So what's in the table: 10 films with (001) faces, with surface energy and minimum direct gap for each, worked out using PBE in FLEUR MaX-R8.1.

| crystal | crystal structure | film | surface energy (J/m²) | minimum direct gap (eV) |
|---|---|---|---|---|
| ZnO(001) | rock salt | 13.0 Å | 0.6 | 1.95 |
| NaLuO2(001) | I4_1/amd | 5.0 Å | 0.8 | 2.81 |
| MgO(001) | rock salt | 12.7 Å | 0.9 | 3.66 |
| PbTe(001) | rock salt | 13.1 Å | 0.1 | 1.15 |
| AgCl(001) | rock salt | 14.0 Å | 0.1 | 2.31 |
| KF(001) | rock salt | 10.8 Å | 0.2 | 5.37 |
| NaF(001) | rock salt | 7.0 Å | 0.3 | 5.65 |
| PbSe(001) | rock salt | 18.6 Å | 0.2 | 0.89 |
| RbF(001) | rock salt | 8.6 Å | 0.1 | 5.03 |
| BaS(001) | rock salt | 19.3 Å | 0.3 | 2.11 |

Averaged over the 3 crystals that contain oxygen, surface energy comes to 0.8 J/m². For all the others it's 0.2 J/m². Sorting by minimum direct gap doesn't put surface energy in any recognisable order here.